Calculated electron affinity, ionisation energy and effective hole mass for sheets that contain selenium

For 7 sheets that contain selenium, electron affinity, ionisation energy and effective hole mass were computed with r2SCAN, using VASP, and are collected below. The geometries used here come from an earlier relaxation with PBE.

```
crystal	electron affinity (eV)	ionisation energy (eV)	hole mass (mₑ)
MnBi2Te2Se2	4.47	5.543	0.32
PbSe	3.06	4.681	0.15
La2MnTe2Se2	4.80	6.349	0.57
ZrHf3Se8	5.03	5.935	0.20
MnSb2Te2Se2	4.44	5.206	0.36
Ge2TeSe	3.34	4.410	0.20
Sb2Se3	4.41	5.383	0.57
```

At the top of the range sits La2MnTe2Se2, with an ionisation energy of 6.349 eV. Ge2TeSe is at the bottom with 4.410 eV. On the whole, electron affinity and ionisation energy rise together. Where the electron affinity is larger, the ionisation energy is mostly higher too. Compared with La2MnTe2Se2, ZrHf3Se8 has a larger electron affinity, 5.03 eV against 4.80 eV, and nevertheless a lower ionisation energy, 5.935 eV against 6.349 eV. Among the 3 crystals that contain manganese, the mean ionisation energy comes to 5.699 eV, while the others have a mean of 5.102 eV.